The maximum atomic spin moment and maximum gap near the Fermi level of 14 aluminium-doped crystals were calculated with r2SCAN, using VASP 6.6.1, and are collected in the table.

```
crystal	crystal structure	defect	max. spin moment of an atom (μB)	max. gap near the Fermi level (eV)
Ta2NiO6	P4_2/mnm	Al-doped, cell of 36 atoms	1.539	1.8
CsCSN	Pnma	Al-doped, cell of 32 atoms	0.574	1.6
GeSnO4	Pc	Al-doped, cell of 24 atoms	0.428	2.5
Li2GeO3	Cmc2_1	Al-doped, cell of 36 atoms	0.382	3.9
C	Ia-3	Al-doped, cell of 32 atoms	0.331	1.5
Ge2SnN4	P2_1/m	Al-doped, cell of 28 atoms	0.270	1.4
SiGe5N8	Pm	Al-doped, cell of 28 atoms	0.270	2.7
CaMgFeH6	F-43m	Al-doped, cell of 36 atoms	0.258	1.4
Ge3Sb2O9	–	Al-doped, sheet, cell of 28 atoms	0.242	4.2
ZrHfTi2O8	Cm	Al-doped, cell of 36 atoms	0.234	2.9
WSnO4	P2_13	Al-doped, cell of 24 atoms	0.228	1.9
Mg2HfGeO6	R3	Al-doped, cell of 40 atoms	0.134	4.7
SnS2	I-42d	Al-doped, cell of 30 atoms	0.096	2.3
Ti5SiN8	I-4	Al-doped, cell of 28 atoms	0.063	1.5
```

No clear link between the maximum gap near the Fermi level and the maximum atomic spin moment can be seen here.